The table below covers 16 films that contain phosphorus and gives the band gap and electron affinity of each. PBE+D3(BJ) calculations in CP2K 2026.2 supply every value. The calculations start from structures already relaxed with PBEsol.

| crystal | crystal structure | film | band gap (eV) | electron affinity (eV) |
|---|---|---|---|---|
| Cd2P3I(001) | C2/c | 7.4 Å | 0.240 | 4.52 |
| Al2PN(11-20) | R3m | 3.4 Å | 2.719 | 3.34 |
| AlInP2(010) | Cm | 6.0 Å | 1.270 | 4.36 |
| AlGa2P3(100) | I-4m2 | 7.7 Å | 1.260 | 4.27 |
| Al4InP5(11-20) | R3m | 3.9 Å | 2.250 | 3.93 |
| GaP(110) | zinc blende | 13.5 Å | 0.936 | 4.37 |
| In5As2P3(100) | I-4m2 | 4.2 Å | 1.656 | 3.65 |
| In2PN(11-20) | P3m1 | 5.7 Å | 0.617 | 4.56 |
| GaInP2(110) | Pmn2_1 | 3.6 Å | 0.365 | 4.33 |
| Ga2InAs2P(11-20) | P3m1 | 6.1 Å | 0.394 | 4.70 |
| In2SbP(11-20) | R3m | 8.8 Å | 0.960 | 3.87 |
| Ga3In2As4P(100) | I-4m2 | 4.1 Å | 1.272 | 3.83 |
| AlGa4P5(100) | I-4m2 | 7.7 Å | 1.250 | 4.19 |
| AlGa4AsP4(100) | Imm2 | 5.8 Å | 0.315 | 5.10 |
| Al3AsP2(100) | Imm2 | 7.8 Å | 1.333 | 4.46 |
| Al2InP3(010) | Imm2 | 17.8 Å | 1.031 | 4.55 |

In most cases, a crystal whose band gap is larger has a smaller electron affinity. Compare Al3AsP2(100) with In2SbP(11-20): Al3AsP2(100) has a larger band gap (1.333 eV against 0.960 eV), and still its electron affinity is larger (4.46 eV against 3.87 eV). AlGa4AsP4(100) has the largest electron affinity in the table, at 5.10 eV, and Al2PN(11-20) has the smallest, at 3.34 eV.